Computed shear modulus, elastic constant C12, density and Debye temperature of crystals of two elements

We calculate the shear modulus, elastic constant C12, density and Debye temperature of 13 crystals of two elements with PET-OMAD-S, using UPET, and collect the results below.

```json
[
  {"crystal": "NbW4", "structure": "I4/mmm", "shear modulus (GPa)": 103.2, "C12 (GPa)": 195.27, "density (g/cm³)": 17.1, "elastic Debye temperature (K)": 324.6},
  {"crystal": "IrRu2", "structure": "CdI2 type", "shear modulus (GPa)": 233.2, "C12 (GPa)": 183.12, "density (g/cm³)": 16.1, "elastic Debye temperature (K)": 525.8},
  {"crystal": "Zn4C3", "structure": "R-3m", "shear modulus (GPa)": 22.3, "C12 (GPa)": 114.20, "density (g/cm³)": 5.9, "elastic Debye temperature (K)": 287.1},
  {"crystal": "ZnBe5", "structure": "P6/mmm", "shear modulus (GPa)": 88.0, "C12 (GPa)": 72.57, "density (g/cm³)": 3.3, "elastic Debye temperature (K)": 805.0},
  {"crystal": "CdS", "structure": "NiAs type", "shear modulus (GPa)": 15.7, "C12 (GPa)": 65.17, "density (g/cm³)": 6.0, "elastic Debye temperature (K)": 201.4},
  {"crystal": "AlP", "structure": "zinc blende", "shear modulus (GPa)": 42.9, "C12 (GPa)": 63.66, "density (g/cm³)": 2.4, "elastic Debye temperature (K)": 518.2},
  {"crystal": "RuSe2", "structure": "Pa-3", "shear modulus (GPa)": 100.9, "C12 (GPa)": 58.90, "density (g/cm³)": 8.3, "elastic Debye temperature (K)": 443.9},
  {"crystal": "Si2Ge", "structure": "P3m1", "shear modulus (GPa)": 47.5, "C12 (GPa)": 49.53, "density (g/cm³)": 3.4, "elastic Debye temperature (K)": 447.6},
  {"crystal": "HgTe", "structure": "zinc blende", "shear modulus (GPa)": 8.7, "C12 (GPa)": 34.89, "density (g/cm³)": 7.9, "elastic Debye temperature (K)": 108.6},
  {"crystal": "CoSb3", "structure": "Im-3", "shear modulus (GPa)": 59.1, "C12 (GPa)": 34.46, "density (g/cm³)": 7.8, "elastic Debye temperature (K)": 321.3},
  {"crystal": "LaMg3", "structure": "Fm-3m", "shear modulus (GPa)": 17.3, "C12 (GPa)": 29.05, "density (g/cm³)": 3.4, "elastic Debye temperature (K)": 253.6},
  {"crystal": "KSb2", "structure": "cubic Laves", "shear modulus (GPa)": 17.3, "C12 (GPa)": 26.74, "density (g/cm³)": 5.1, "elastic Debye temperature (K)": 195.5},
  {"crystal": "NaZn2", "structure": "cubic Laves", "shear modulus (GPa)": 22.4, "C12 (GPa)": 26.67, "density (g/cm³)": 4.8, "elastic Debye temperature (K)": 274.8}
]
```

ZnBe5 has the highest Debye temperature in the table, at 805.0 K, and HgTe the lowest, at 108.6 K. A higher shear modulus usually goes with a higher Debye temperature in this set. The trend fails for NbW4 against AlP: NbW4 leads in shear modulus (103.2 GPa against 42.9 GPa), but its Debye temperature is lower (324.6 K against 518.2 K).